We have now calculated the formation energy and density for 12 crystals of space group I4mm, using PBEsol in VASP 6.6.1, and the results are collected in the table. The mean atomic mass needs no calculation, since the formula fixes it. Keep in mind that these results say nothing about whether every crystal here can actually be made. Some exist only on paper.

| crystal | mean atomic mass (u) | formation energy (eV/atom) | density (g/cm³) |
|---|---|---|---|
| ScBiTeO2 | 82.71 | -1.88 | 7.70 |
| TiCu2AgW | 93.33 | 0.21 | 10.94 |
| WPbO5 | 67.29 | -1.38 | 5.57 |
| TiAlIr | 89.02 | -0.74 | 10.07 |
| Fe2NiPt2 | 112.11 | -0.05 | 14.61 |
| GaAuSn | 128.47 | -0.06 | 10.62 |
| HfTiSn2Pb4O12 | 74.23 | -2.01 | 9.17 |
| Ca4SnAs | 58.99 | -0.73 | 3.41 |
| CuAgRu | 90.83 | 0.39 | 10.93 |
| SrTaZnO4 | 56.85 | -2.36 | 6.80 |
| Nb2V2Si4As3P | 54.65 | -0.61 | 6.18 |
| Mg2CdSnO4 | 42.97 | -1.77 | 5.64 |

On the whole, the density follows the mean atomic mass upward, although some crystals may not fit the trend. Compare WPbO5 with SrTaZnO4. The mean atomic mass is higher for WPbO5 (67.29 u against 56.85 u), but the density of WPbO5 is lower (5.57 g/cm³ against 6.80 g/cm³).

Although the atoms of WPbO5 are heavier than those of SrTaZnO4, WPbO5 is less dense. Each atom in WPbO5 occupies 20.064 Å³, compared with 13.892 Å³ in SrTaZnO4, and that larger volume accounts for the difference. Fe2NiPt2 comes out on top for density with 14.61 g/cm³, while Ca4SnAs sits at the bottom with 3.41 g/cm³.